Computed Poisson's ratio, maximum zone-centre phonon frequency without LO shift, Young's modulus and transverse speed of sound for crystals that contain tungsten

Calculations with SevenNet-l3i5 in SevenNet 0.13.0 give the Poisson's ratio, maximum zone-centre phonon frequency without LO shift, Young's modulus and transverse speed of sound of 12 crystals that contain tungsten, collected in the table.

| crystal | Poisson's ratio | max. phonon at Γ, no LO shift (cm⁻¹) | Young's modulus (GPa) | transverse speed of sound (km/s) |
|---|---|---|---|---|
| CoPt2W2Si4 (P3m1) | 0.4341 | 438.7 | 70 | 1.5 |
| Ta2IrW (Heusler) | 0.4262 | 103.4 | 119 | 1.5 |
| CuIrW2 (Pmm2) | 0.4081 | 222.7 | 156 | 1.8 |
| WSiC2 (Pm) | 0.4017 | 902.7 | 152 | 2.5 |
| Nb2W3 (R-3m) | 0.3935 | 205.3 | 158 | 2.0 |
| NbW3 (Fm-3m) | 0.3897 | 147.2 | 202 | 2.1 |
| WN (wurtzite) | 0.3841 | 701.5 | 204 | 2.3 |
| HfTaW4 (F-43m) | 0.3747 | 249.0 | 182 | 2.0 |
| CoW3Si6Ge2 (C2/m) | 0.3337 | 452.9 | 220 | 3.0 |
| WMoN2 (P-3m1) | 0.3300 | 442.1 | 327 | 3.1 |
| Co2WTeO8 (P2) | 0.3256 | 776.4 | 138 | 2.8 |
| Zr2TiWSi4 (Pm) | 0.3169 | 430.1 | 177 | 3.1 |

Crystals with a higher transverse speed of sound tend to have a lower Poisson's ratio. The trend does not hold for WSiC2 and HfTaW4. Although the transverse speed of sound of WSiC2 is higher (2.5 km/s versus 2.0 km/s), its Poisson's ratio, 0.4017, is higher than that of HfTaW4, 0.3747.